Effective hole mass and mean nearest-neighbour distance in a set of crystals that contain aluminium

In this example we look at 9 crystals that contain aluminium. For each of them the table gives the effective hole mass and mean nearest-neighbour distance, all calculated with r2SCAN+D3(BJ) using the unnamed plane-wave code.

```
crystal               hole mass (mₑ)  mean nearest-neighbour distance (Å)
Al3GaGeSb2Te (Cm)               0.20                                2.529
Al3In3SbAs3P2 (P31m)            0.23                                2.486
AlBPN (P-6m2)                   0.24                                1.819
Al2Ga2GeSb2Te (C2)              0.24                                2.525
Al2GaAs2P (Cm)                  0.26                                2.390
Al2GaTl3TeSe5 (Cm)              0.26                                2.503
AlGa3Te10 (P1)                  0.31                                2.660
Al4TeSeS2 (P3m1)                0.31                                2.435
Al4GaN5 (R-3m)                  0.94                                2.024
```

Reading down the column, we find that the effective hole mass is largest for Al4GaN5, at 0.94 mₑ, and smallest for Al3GaGeSb2Te, at 0.20 mₑ. Knowing the mean nearest-neighbour distance of a crystal in this table does not tell us much about its effective hole mass, since the two show no clear relation here. These results do not tell us whether all of the crystals can really be made. Some of them have so far appeared only in calculations.